The table below lists work function, density of states near the Fermi level and mean nearest-neighbour distance for 12 films with (001) faces that contain aluminium, all calculated with LDA in CP2K.

```
crystal         crystal structure                     film  work function (eV)  DOS within 0.2 eV of the Fermi level (states/eV per atom)  mean nearest-neighbour distance (Å)
AlNi4Si3(001)                   –  11 Å, Al at the surface               3.979                                                        0.3                                 2.25
AlNi3Si2(001)                   –   8 Å, Al at the surface               4.015                                                        0.4                                 2.24
Al(001)                       fcc                    8.0 Å               4.374                                                        0.4                                 2.81
AlNi3CuSn(001)                  –  13 Å, Al at the surface               4.392                                                        0.6                                 2.40
Al4Ni3(001)                  C2/m                   13.6 Å               4.454                                                        0.5                                 2.35
AlIn2As3(001)                   –   8 Å, In at the surface               4.505                                                        0.4                                 2.65
AlSb2As3(001)                   –   8 Å, Sb at the surface               4.636                                                        0.4                                 2.57
Al2GaAs3(001)                Immm                   11.2 Å               4.677                                                        0.4                                 2.51
AlAs(001)                       –   8 Å, Al at the surface               4.805                                                        0.6                                 2.56
AlGa2As3(001)                   –   8 Å, Ga at the surface               4.880                                                        0.5                                 2.58
GaAlP2(001)                  Pmmn                   21.6 Å               5.107                                                        0.4                                 2.48
Al3B2N5(001)                    –   10 Å, B at the surface               7.399                                                        0.1                                 1.76
```

Al3B2N5(001) has the largest work function here (7.399 eV), and AlNi4Si3(001) the smallest (3.979 eV). In this table, work function and mean nearest-neighbour distance don't appear to be related in any clear way. Splitting the table, the 4 crystals that contain nickel average 4.210 eV in work function, and the others 5.048 eV.